Computed defect formation energy and maximum shift of a host atom of selected point defects in crystals that contain niobium

The defect formation energy and maximum shift of a host atom of 11 point defects in crystals that contain niobium were computed with UPET, using PET-OMAD-S, and are shown in the following table.

```
crystal      crystal structure                                                                   defect  defect formation energy (eV)  max. shift of a host atom (Å)
TiTaNb2C4                 P2/m                                      Nb-on-Ta antisite, cell of 32 atoms                           0.2                          0.013
Ta2NbC3                  P-3m1                                      Nb-on-Ta antisite, cell of 24 atoms                           0.1                          0.023
TiTa2NbAl12               Pmmm                        Ta-on-Al antisite (site 2 of 6), cell of 32 atoms                           0.9                          0.075
Nb3Ag                     P2/m                        Ag-on-Nb antisite (site 1 of 2), cell of 32 atoms                          −0.1                          0.092
Ti4Nb3Al9               P4/mmm              Nb-on-Al antisite (next to 8 Al and 4 Ti), cell of 32 atoms                          −0.5                          0.108
NbRu6Mo                 P4/mmm  C interstitial, +2% biaxial strain in the (001) plane, cell of 33 atoms                          −0.9                          0.112
Nb10Si6C                 P-31m                        Si-on-Nb antisite (site 1 of 3), cell of 34 atoms                           1.3                          0.140
TaNbS2F4                P4/mmm                                             Nb vacancy, cell of 31 atoms                           1.8                          0.166
TaNbC2                   P-6m2                                        Ta interstitial, cell of 33 atoms                           3.9                          0.177
TaNbVC3                   P3m1                                         C interstitial, cell of 25 atoms                           3.2                          0.416
ZrNbN2                    Pmma                                         C interstitial, cell of 33 atoms                           4.8                          0.662
```

The largest maximum shift of a host atom in the table belongs to the C interstitial in ZrNbN2, at 0.662 Å. The smallest belongs to the Nb-on-Ta antisite in TiTaNb2C4, at 0.013 Å. There is a tendency for the maximum shift of a host atom to be larger when the defect formation energy is higher. One exception is the Nb-on-Ta antisite in TiTaNb2C4. Its defect formation energy is higher than that of the C interstitial in NbRu6Mo (0.2 eV against −0.9 eV), and still its maximum shift of a host atom, at 0.013 Å, is smaller than that of the C interstitial in NbRu6Mo, at 0.112 Å. The defects are neutral, and their energies are for atoms exchanged with the pure elements.